**Films that contain gallium, calculated band gap, ionisation energy and electron affinity**

For 10 films that contain gallium, SIESTA calculations at the PBE level give the band gap, ionisation energy and electron affinity shown below. Before these calculations, each structure was relaxed with PBEsol.

| crystal | crystal structure | film | band gap (eV) | ionisation energy (eV) | electron affinity (eV) |
|---|---|---|---|---|---|
| GaSb(11-20) | wurtzite | 12.9 Å | 0.8 | 4.468 | 3.67 |
| Al4GaSb4P(11-20) | R3m | 8.5 Å | 0.8 | 4.747 | 3.98 |
| GaInAs2(010) | Cm | 8.3 Å | 1.1 | 4.874 | 3.74 |
| GaAlAs2(010) | Pmc2_1 | 20.8 Å | 1.3 | 5.008 | 3.70 |
| GaIn4P5(100) | Imm2 | 6.1 Å | 0.6 | 5.098 | 4.50 |
| GaAs(10-10) | wurtzite | 3.5 Å | 1.9 | 5.197 | 3.34 |
| GaIn2P3(100) | I-4m2 | 4.0 Å | 1.6 | 5.256 | 3.63 |
| GaN(110) | – | 10 Å, Ga at the surface | 1.7 | 5.655 | 3.96 |
| AlGaO3(0001) | R-3 | 8.8 Å | 3.8 | 6.627 | 2.85 |
| Ga2O3(100) | C2/m | 11.9 Å | 2.2 | 6.993 | 4.83 |

The largest band gap belongs to AlGaO3(0001) (3.8 eV), the smallest to GaIn4P5(100) (0.6 eV). The band gap is mostly larger where the ionisation energy is higher. Compare GaIn4P5(100) with GaInAs2(010). With 5.098 eV, GaIn4P5(100) has the higher ionisation energy (against 4.874 eV), yet its band gap of 0.6 eV is smaller than the 1.1 eV of GaInAs2(010). GaIn4P5(100) and GaAs(10-10) have nearly the same ionisation energy (5.098 eV and 5.197 eV) but clearly different band gaps (0.6 eV and 1.9 eV). Averaged over the 3 crystals that contain phosphorus, the band gap is 1.0 eV. Over the remaining crystals it is 1.8 eV.